This table gives calculated values, not measured ones: the static permittivity and lattice parameter a of 9 crystals of space group F-43m, obtained with PBE in Quantum ESPRESSO. The calculations do not produce the mean atomic mass. It comes directly from the chemical formula.

| crystal | mean atomic mass (u) | static relative permittivity | a (Å) |
|---|---|---|---|
| TiSiO4 | 23.32 | 5.0 | 7.948 |
| KNaNbSbO6 | 37.27 | 36.9 | 7.983 |
| TiGeO4 | 30.75 | 5.3 | 8.221 |
| HfSiO4 | 45.10 | 3.9 | 8.236 |
| ZrSiO4 | 30.55 | 4.3 | 8.291 |
| KAgSiF6 | 32.12 | 7.0 | 8.378 |
| RbNaTiF6 | 30.03 | 5.9 | 8.505 |
| CsKGaAgF6 | 46.36 | 19.1 | 8.833 |
| HfSnO4 | 60.20 | 4.0 | 8.982 |

Across these crystals, knowing the static permittivity tells little about the lattice parameter a. For the 3 crystals that contain potassium, the mean static permittivity comes to 21.0. The remaining crystals average 4.7.